For 20 films that contain chlorine, the electron affinity, ionisation energy and minimum direct gap were computed at the LAK level in VASP and are listed here. The structures used here had been relaxed beforehand with PBEsol.

| crystal | crystal structure | film | electron affinity (eV) | ionisation energy (eV) | minimum direct gap (eV) |
|---|---|---|---|---|---|
| LiCl(001) | rock salt | 15.4 Å | 0.74 | 7.54 | 6.817 |
| RbCl(110) | CsCl type | 8.2 Å | 0.80 | 5.84 | 5.034 |
| BaHCl(100) | – | 9 Å, Ba at the surface | 0.95 | 5.11 | 4.169 |
| CsHClF(010) | Ima2 | 3.4 Å | 1.20 | 6.95 | 5.767 |
| Cs2BrCl(11-20) | R-3m | 7.5 Å | 1.26 | 5.58 | 4.320 |
| BaSrH2Cl2(100) | – | 9 Å, Sr at the surface | 1.36 | 5.91 | 4.615 |
| NaCl(110) | rock salt | 7.9 Å | 1.60 | 6.73 | 5.126 |
| Li3ICl2(100) | I4/mmm | 3.9 Å | 1.77 | 5.66 | 3.884 |
| BaCaH2Cl2(100) | – | 9 Å, Ca at the surface | 1.83 | 6.32 | 4.594 |
| BaPCl(010) | Cc | 4.7 Å | 2.18 | 3.92 | 1.746 |
| SrCl2(010) | – | 13 Å, Cl at the surface | 2.36 | 7.96 | 5.636 |
| Li4PCl(11-20) | R-3m | 10.5 Å | 2.62 | 4.26 | 1.663 |
| PbCl2(100) | Pnma | 15.1 Å | 2.63 | 5.98 | 3.453 |
| Sr2ICl3(010) | – | 13 Å, I at the surface | 2.73 | 6.94 | 4.225 |
| LiAg2BrCl2(11-20) | P3m1 | 3.8 Å | 3.41 | 6.57 | 3.159 |
| Al2Ga2SbP2Cl3(100) | – | 10 Å, Sb at the surface | 3.47 | 5.24 | 1.813 |
| Al2Ga2P3Cl3(100) | – | 10 Å, P at the surface | 3.84 | 5.79 | 1.998 |
| Mg2AsCl(11-20) | R3m | 8.7 Å | 4.13 | 5.51 | 1.471 |
| AgBi2S3Cl(010) | P2_1/m | 6.0 Å | 4.29 | 5.58 | 1.316 |
| Ge4Cl(0001) | – | 13 Å, H-capped, Cl at the surface | 5.39 | 6.15 | 0.760 |

The electron affinity and the minimum direct gap mostly moved in opposite directions: where the electron affinity was larger, the minimum direct gap was usually smaller. SrCl2(010) and BaHCl(100) went against the tendency. The electron affinity was larger for SrCl2(010) (2.36 eV) than for BaHCl(100) (0.95 eV), while the minimum direct gap of SrCl2(010) (5.636 eV) was larger than that of BaHCl(100) (4.169 eV). The 4 crystals that contain phosphorus had a mean minimum direct gap of 1.805 eV, the others one of 4.022 eV. The largest minimum direct gap in the table was found for LiCl(001), at 6.817 eV. The smallest minimum direct gap was that of Ge4Cl(0001), at 0.760 eV.